Calculated ionisation energy, electron affinity and minimum direct gap for films with (010) faces

The ionisation energy, electron affinity and minimum direct gap shown here for 10 films with (010) faces were obtained by calculation, with SCAN as the method and VASP as the program. The crystal structures were relaxed beforehand with PBEsol.

```
crystal           crystal structure    film  ionisation energy (eV)  electron affinity (eV)  minimum direct gap (eV)
Cu2GeSe3(010)                    Cc  17.6 Å                    5.00                     4.8                     0.23
GaInN2(010)                      Cm   5.0 Å                    5.57                     4.7                     0.86
TiO2(010)                      Pbcn  11.0 Å                    7.48                     4.5                     2.99
MgGeAs2(010)                 Pna2_1   4.2 Å                    5.61                     4.2                     1.44
Zn3Hg2SeS4(010)                Imm2   5.9 Å                    5.54                     4.2                     1.37
Bi3SbTe3Se3(010)                 Cm   8.5 Å                    5.01                     4.2                     1.03
Ge3TeSeS(010)                    Cm   7.9 Å                    4.99                     4.1                     0.93
Al2Ga3Sb4As(010)                 Cm   8.6 Å                    4.88                     4.1                     1.01
ZrHfO4(010)                      Pc  10.1 Å                    7.41                     3.5                     3.93
Na2Zn2S3(010)                P2_1/c   7.1 Å                    5.04                     2.1                     2.94
```

No crystal in the table exceeds TiO2(010) in ionisation energy, which reaches 7.48 eV there, and none falls below Al2Ga3Sb4As(010), at 4.88 eV. There is a tendency here: where the ionisation energy is higher, the minimum direct gap is mostly larger as well. GaInN2(010) does not fit this tendency: its ionisation energy is higher than that of Bi3SbTe3Se3(010) (5.57 eV against 5.01 eV), yet its minimum direct gap is smaller (0.86 eV against 1.03 eV). Another case runs against the tendency. Cu2GeSe3(010) has a higher ionisation energy than Al2Ga3Sb4As(010), 5.00 eV compared with 4.88 eV, but its minimum direct gap of 0.23 eV is smaller than the 1.01 eV found for Al2Ga3Sb4As(010).